This table records the lattice parameter a and phonon-limited resistivity at 300 K obtained for 9 crystals with the half-Heusler structure that contain tin. All values were calculated with PBEsol in the unnamed code.

```
crystal  a (Å)  resistivity from phonons at 300 K (μΩ cm)
CuAgSn   6.075                                        5.8
InNiSn   6.139                                        6.3
MgCuSn   6.155                                        5.5
InCuSn   6.319                                        7.5
MgZnSn   6.360                                       13.0
MgAuSn   6.423                                        7.3
LiInSn   6.436                                       16.6
MgAgSn   6.447                                        7.3
InAuSn   6.601                                       11.5
```

Of all entries, the lattice parameter a of InAuSn was largest (6.601 Å), and that of CuAgSn was smallest (6.075 Å). A higher phonon-limited resistivity at 300 K generally went together with a larger lattice parameter a.

MgZnSn and MgAgSn did not follow this tendency. MgZnSn had the higher phonon-limited resistivity at 300 K of the two (13.0 μΩ cm against 7.3 μΩ cm), but its lattice parameter a of 6.360 Å was smaller than the 6.447 Å of MgAgSn. Another exception was found for LiInSn and InAuSn. The phonon-limited resistivity at 300 K of LiInSn, 16.6 μΩ cm, was higher than that of InAuSn, 11.5 μΩ cm, but the lattice parameter a of LiInSn, 6.436 Å, was smaller than that of InAuSn, 6.601 Å. The 3 crystals that contain copper had a mean lattice parameter a of 6.183 Å, the others one of 6.401 Å.